Shown below are 8 crystals of space group R-3m with their c-axis phonon-limited resistivity at 300 K and formation energy. All values were calculated with PBEsol using the unnamed code.

| crystal | c-axis phonon-limited resistivity at 300 K (μΩ cm) | formation energy (eV/atom) |
|---|---|---|
| GaInP2 | 34.5 | -0.04 |
| NbAlC2 | 31.2 | -0.09 |
| Li5Cd2 | 14.1 | -0.19 |
| BaSi2 | 88.1 | -0.28 |
| Li5Sn2 | 17.0 | -0.43 |
| Mg2Ni3P | 8.6 | -0.52 |
| Hf2Al3Pd | 26.2 | -0.64 |
| Nb2AlN | 199.8 | -0.70 |

Of the crystals in the table, GaInP2 has the highest formation energy at -0.04 eV/atom, and Nb2AlN has the lowest, at -0.70 eV/atom. No consistent pattern links the formation energy to the c-axis phonon-limited resistivity at 300 K in these data.